Below are 7 crystals of space group P-62m that contain phosphorus. Their density and volume per atom come from PBE calculations run in VASP. The mean atomic mass is read off the formula, so it does not depend on the calculations.

| crystal | mean atomic mass (u) | density (g/cm³) | volume per atom (Å³) |
|---|---|---|---|
| Al4B3P | 21.42 | 2.68 | 13.28 |
| AlP5 | 30.31 | 1.62 | 31.10 |
| P5C | 27.81 | 3.30 | 14.00 |
| SbP5 | 46.10 | 4.01 | 19.07 |
| NdTl2P3 | 107.65 | 5.82 | 30.70 |
| P3N2 | 24.19 | 3.40 | 11.83 |
| Ge5P | 65.69 | 5.89 | 18.52 |

The volume per atom is largest for AlP5 (31.10 Å³) and smallest for P3N2 (11.83 Å³). On the whole, the volume per atom rises with the mean atomic mass: where the mean atomic mass is higher, the volume per atom tends to be larger too. One case against the tendency: Ge5P has a mean atomic mass of 65.69 u and AlP5 one of 30.31 u, but the volume per atom of Ge5P (18.52 Å³) is smaller than that of AlP5 (31.10 Å³).